The table lists the elastic constant C12, density and elastic constant C44 of 9 crystals of space group P-6m2, calculated with PET-OMat-S in UPET.

```
crystal,C12 (GPa),density (g/cm³),C44 (GPa)
Na6CS,33.19,1.7,7.0
Na6GeS,26.36,1.9,6.8
Ti4AlInC2,74.37,5.1,87.6
DyFeCo4,87.59,9.1,56.4
ScTaMn4,155.49,9.2,45.1
Pd4SiGe,217.91,9.8,45.1
CoRu2Mo,163.69,10.9,109.0
RhRu3,169.82,12.2,124.6
FePt9,202.48,19.5,26.0
```

Crystals with a higher elastic constant C12 mostly have a higher density as well. Pd4SiGe and RhRu3 break the pattern. Pd4SiGe has the higher elastic constant C12, 217.91 GPa to 169.82 GPa, but its density is lower, 9.8 g/cm³ to 12.2 g/cm³.